We begin with a table of 9 crystals of two elements and their mean nearest-neighbour distance and density. The values come from calculations with PET-OMAD-S, carried out in UPET. The mean atomic mass follows from the formula alone, so it is not among the calculated results.

```
crystal,structure,mean atomic mass (u),mean nearest-neighbour distance (Å),density (g/cm³)
GeSn,Imm2,95.7,2.61,5.6
HgSe,wurtzite,139.8,2.65,8.1
PtRu5,P-6m2,116.7,2.62,14.3
CrB4,Immm,19.0,1.80,4.3
Sn2C,Imma,83.1,2.07,6.8
Al2Se3,R-3c,58.2,2.52,4.7
HgS,P6_3mc,116.3,2.54,7.6
SnC,NiAs type,65.4,2.41,7.8
NbW6,Fmmm,170.8,2.73,17.8
```

If we compare the mean nearest-neighbour distance with the mean atomic mass, we see a general tendency for a larger mean nearest-neighbour distance to come with a higher mean atomic mass. We should not read too much into this tendency. For Al2Se3 the mean nearest-neighbour distance is 2.52 Å and for Sn2C it is 2.07 Å, so Al2Se3 has the larger mean nearest-neighbour distance. Its mean atomic mass, however, is lower, at 58.2 u against 83.1 u. The mean nearest-neighbour distance ranges from 1.80 Å for CrB4 to 2.73 Å for NbW6.